Calculated maximum zone-centre phonon frequency without LO shift, bulk modulus, minimum optical phonon frequency and Young's modulus for crystals of space group Pm

We calculated the maximum zone-centre phonon frequency without LO shift, bulk modulus, minimum optical phonon frequency and Young's modulus of 14 crystals of space group Pm with MACE-MPA-0, using MACE. The results are summarized in the table.

| crystal | max. phonon at Γ, no LO shift (cm⁻¹) | bulk modulus (GPa) | min. optical phonon at Γ (cm⁻¹) | Young's modulus (GPa) |
|---|---|---|---|---|
| CrFeB7C | 779 | 246.3 | 193.2 | 417 |
| Ta4NbV3C4 | 605 | 241.8 | 73.8 | 250 |
| Zr4HfVN6 | 509 | 233.8 | 81.3 | 308 |
| PtIr2RuSi4 | 410 | 197.2 | 73.1 | 231 |
| Ni6PtRuSi8 | 391 | 167.1 | 76.4 | 190 |
| TiAl3N4 | 630 | 165.6 | 175.4 | 214 |
| Si2PbN4 | 849 | 142.9 | 41.9 | 138 |
| TiCdH2O4 | 3237 | 93.4 | 95.8 | 123 |
| Ni3Ag3Sn2 | 206 | 78.2 | 52.1 | 63 |
| Ti2SnPb3O9 | 814 | 73.7 | 40.2 | 95 |
| AlGa7Sb2P6 | 421 | 69.1 | 54.9 | 93 |
| Ga4Sb2AsP | 328 | 55.8 | 51.6 | 76 |
| Ga3In3Sb2As4 | 232 | 47.8 | 36.6 | 57 |
| In4Te2SeS | 266 | 15.8 | 32.1 | 23 |

The Young's modulus is highest for CrFeB7C and lowest for In4Te2SeS, with values of 417 GPa and 23 GPa. Crystals with a higher bulk modulus tend to have a higher Young's modulus as well.

The trend does not hold for Ni3Ag3Sn2 and AlGa7Sb2P6. Although Ni3Ag3Sn2 has a higher bulk modulus (78.2 GPa versus 69.1 GPa), its Young's modulus is lower, at 63 GPa compared with 93 GPa. Taking only the 3 crystals that contain gallium, the Young's modulus averages 75 GPa. The remaining crystals average 187 GPa. For CrFeB7C and Ta4NbV3C4, the bulk modulus is almost the same (246.3 GPa against 241.8 GPa), whereas the Young's modulus differs clearly (417 GPa against 250 GPa).